### Table of electronic permittivity, longitudinal speed of sound, shear modulus and Poisson's ratio for crystals that contain fluorine

The table lists the electronic permittivity, longitudinal speed of sound, shear modulus and Poisson's ratio of 17 crystals that contain fluorine. All values come from calculations with PBEsol in VASP 6.6.1.

```
crystal,structure,electronic relative permittivity,longitudinal speed of sound (km/s),shear modulus (GPa),Poisson's ratio
RbF,rock salt,2.143,3.5,14.6,0.29
K2CaMgF6,Fm-3m,2.097,6.1,32.7,0.28
AlGa2F9,P-3m1,2.064,7.6,63.7,0.28
Li4Cl3F,Pm-3m,2.850,5.8,26.2,0.23
Ba2BrClF2,P2_1/m,3.224,3.8,19.9,0.31
CaSiF6,Fm-3m,1.849,6.6,28.4,0.32
Li2LuYF8,I-4,2.380,5.1,33.2,0.33
RbCdF3,cubic perovskite,2.455,4.5,24.7,0.33
SnF2,fluorite,3.881,4.5,22.3,0.37
Rb2SiF6,Fm-3m,1.956,3.1,8.9,0.31
CsTiTlF6,P3m1,2.733,2.1,8.0,0.22
MgZn3F8,Immm,2.410,6.0,38.7,0.34
CsHgF3,cubic perovskite,3.311,3.5,17.7,0.36
Li6H5F,C2/m,3.715,9.4,44.5,0.11
K2MgZnF6,Fm-3m,2.216,6.1,41.1,0.27
Na2MgF4,I4/mmm,1.885,6.1,32.8,0.27
K2NiF6,Fm-3m,2.418,3.5,12.1,0.28
```

No crystal here exceeds Li6H5F in longitudinal speed of sound (9.4 km/s), and none falls below CsTiTlF6 (2.1 km/s). Crystals with a higher shear modulus tend to have a higher longitudinal speed of sound as well, though not in every case. MgZn3F8 runs against this trend. Its shear modulus is higher than that of CaSiF6 (38.7 GPa against 28.4 GPa), yet its longitudinal speed of sound is lower (6.0 km/s against 6.6 km/s). A mean longitudinal speed of sound of 6.8 km/s holds for the 3 crystals that contain lithium, against 4.8 km/s for the rest.